Computed values of density, mean nearest-neighbour distance and density of states near the Fermi level for crystals of space group R-3m

The table lists the density, mean nearest-neighbour distance and density of states near the Fermi level of 11 crystals of space group R-3m, all calculated with MS-PBEl in VASP.

\begin{tabular}{lrrr}
\hline
crystal & density (g/cm³) & mean nearest-neighbour distance (Å) & DOS within 0.2 eV of the Fermi level (states/eV per atom) \\
\hline
Pt & 21.64 & 2.7274 & 1.703 \\
V2GaC & 6.39 & 2.1908 & 0.649 \\
CoNiSe2 & 6.28 & 2.2971 & 0.627 \\
W3N2 & 16.97 & 2.1761 & 0.477 \\
Nb2GaC & 7.63 & 2.3444 & 0.437 \\
Ti3N2 & 5.06 & 2.1017 & 0.381 \\
Ta2WB6 & 12.47 & 1.9557 & 0.351 \\
Ti2GaC & 5.39 & 2.2913 & 0.324 \\
Hf3N2 & 13.60 & 2.2619 & 0.286 \\
Hf2GaC & 11.36 & 2.4239 & 0.259 \\
CoNiO2 & 6.46 & 1.8491 & 0.213 \\
\hline
\end{tabular}

The densities did not follow the mean nearest-neighbour distances in any clear way.